### Point defects in crystals that contain molybdenum: density of states near the Fermi level, distance to the site's neighbours and change in volume per atom

The table lists the density of states near the Fermi level, distance to the site's neighbours and change in volume per atom of 12 point defects in crystals that contain molybdenum, all calculated with PBE in VASP 6.6.1.

```
crystal     crystal structure                      defect  DOS within 0.4 eV of the Fermi level (states/eV per atom)  mean distance to neighbours (Å)  change in volume (%)
ScTaMo4                 F-43m  Ti-doped, cell of 24 atoms                                                       0.64                             3.15                   0.0
Mo5Si3               P6_3/mcm  Nb-doped, cell of 32 atoms                                                       0.81                             2.96                   0.5
TiTaMo6                P4/mmm  Zr-doped, cell of 32 atoms                                                       0.64                             2.79                   1.0
Zr4MoC5                  R-3m                    6.67% Se                                                       0.18                             2.62                   4.6
TaW2MoP4                 Pmm2                      25% Nb                                                       0.42                             2.51                   1.1
V3Co4MoSi4              P-43m                      25% Ga                                                       0.09                             2.43                   1.3
WMoN2                    Pmm2                    12.5% Sb                                                       0.48                             2.41                   3.5
MoSi4C5                  P3m1  As-doped, cell of 40 atoms                                                       0.19                             2.41                   3.2
Ta2AlMoN2                P4mm   F-doped, cell of 24 atoms                                                       0.48                             2.39                   1.5
W2MoC3                  P-6m2                     8.33% P                                                       0.18                             2.32                   3.3
MoN                   WC type                       25% W                                                       0.56                             2.18                   0.5
MoSiN2                   P3m1                      25% Sn                                                       0.16                             2.03                   6.9
```

Crystals with a higher density of states near the Fermi level tend to have a smaller change in volume per atom, though not in every case. Compare WMoN2 with 12.5% Sb and V3Co4MoSi4 with 25% Ga. The density of states near the Fermi level of WMoN2 with 12.5% Sb is higher (0.48 states/eV per atom against 0.09 states/eV per atom), but its change in volume per atom is larger (3.5 % against 1.3 %). For the 3 crystals that contain carbon, the mean density of states near the Fermi level comes to 0.18 states/eV per atom. The others average 0.48 states/eV per atom. Looking at density of states near the Fermi level, the range runs from 0.09 states/eV per atom for V3Co4MoSi4 with 25% Ga up to 0.81 states/eV per atom for Nb-doped Mo5Si3.